**Calculated surface energy, mean nearest-neighbour distance and density of states near the Fermi level for a set of films with (0001) faces**

The following table summarizes calculated surface energy, mean nearest-neighbour distance and density of states near the Fermi level for 9 films with (0001) faces. The calculations employed PBEsol as implemented in VASP.

| crystal | crystal structure | film | surface energy (J/m²) | mean nearest-neighbour distance (Å) | DOS within 0.2 eV of the Fermi level (states/eV per atom) |
|---|---|---|---|---|---|
| MnFe2(0001) | P-3m1 | 4.8 Å | 2.9 | 2.2316 | 1.044 |
| Co(0001) | hcp | 13.9 Å | 2.5 | 2.4046 | 0.865 |
| Zr(0001) | hcp | 12.8 Å | 1.7 | 3.0500 | 1.251 |
| Pd(0001) | hcp | 9.1 Å | 1.6 | 2.7194 | 2.244 |
| Ni3S2(0001) | R32 | 9.3 Å | 1.6 | 2.1911 | 0.871 |
| YAl3(0001) | P6_3/mmc | 6.8 Å | 1.3 | 2.8162 | 0.467 |
| Ag(0001) | R-3m | 7.1 Å | 1.0 | 2.8502 | 0.299 |
| Li(0001) | R-3m | 7.4 Å | 0.5 | 2.9733 | 0.534 |
| Cd(0001) | hcp | 5.6 Å | 0.4 | 2.9405 | 0.319 |

Crystals with a higher surface energy tend to have a higher density of states near the Fermi level. A counterexample is given by Co(0001) and Pd(0001). With a surface energy of 2.5 J/m², Co(0001) exceeds Pd(0001) (1.6 J/m²) in this respect, but its density of states near the Fermi level, 0.865 states/eV per atom, is lower than the 2.244 states/eV per atom found for Pd(0001).